To get a feel for how such data can be read, we start from a table of 20 crystals that contain strontium. Their maximum atomic spin moments were calculated with HSE06 in the unnamed plane-wave code. The geometry of each crystal was taken from a previous relaxation, which used r2SCAN as its method. One column needs no calculation at all: the mean atomic mass comes straight from the formula of each crystal.

| crystal | mean atomic mass (u) | max. spin moment of an atom (μB) |
|---|---|---|
| Sr2FeRuO6 (Fm-3m) | 43 | 4.00 |
| Sr3ZrRuO7 (I4mm) | 47 | 1.22 |
| BaSrFe6O8 (Immm) | 43 | 3.54 |
| Sr2FeBiO6 (Fm-3m) | 54 | 4.01 |
| SrLuFe2O5 (P4/mmm) | 50 | 3.91 |
| Sr2FeO3 (Immm) | 47 | 3.53 |
| Sr2TiRuO6 (P4/mmm) | 42 | 1.13 |
| SrRuO3 (cubic perovskite) | 47 | 1.12 |
| SrMnPF (P4/nmm) | 48 | 4.28 |
| SrNiO2 (Cmcm) | 45 | 1.70 |
| BaSrCo6O8 (Immm) | 44 | 2.62 |
| SrYFe2O5 (P4/mmm) | 41 | 3.92 |
| SrCuO2 (Cmcm) | 46 | 0.75 |
| Sr2NiTeO6 (I4/m) | 46 | 1.73 |
| Sr2FeCuSO3 (P4/nmm) | 47 | 4.03 |
| SrTiBi2O6 (P4/mmm) | 65 | 1.81 |
| Sr2MnMoO6 (Fm-3m) | 42 | 4.01 |
| Ba2SrFe3O9 (P-3m1) | 45 | 3.71 |
| Sr2VO4 (I4/mmm) | 41 | 0.82 |
| Sr2WMoO6 (Fm-3m) | 55 | 1.37 |

Sorting the table by maximum atomic spin moment leaves the values of mean atomic mass in no recognisable order, so the two appear unrelated in this set. The maximum atomic spin moment of Sr2FeRuO6 (4.00 μB) is almost equal to that of Sr2FeBiO6 (4.01 μB), and yet their values of mean atomic mass are clearly apart: 43 u for Sr2FeRuO6 and 54 u for Sr2FeBiO6. If we sort the table by maximum atomic spin moment, SrMnPF comes out on top with 4.28 μB, and SrCuO2 sits at the bottom with 0.75 μB.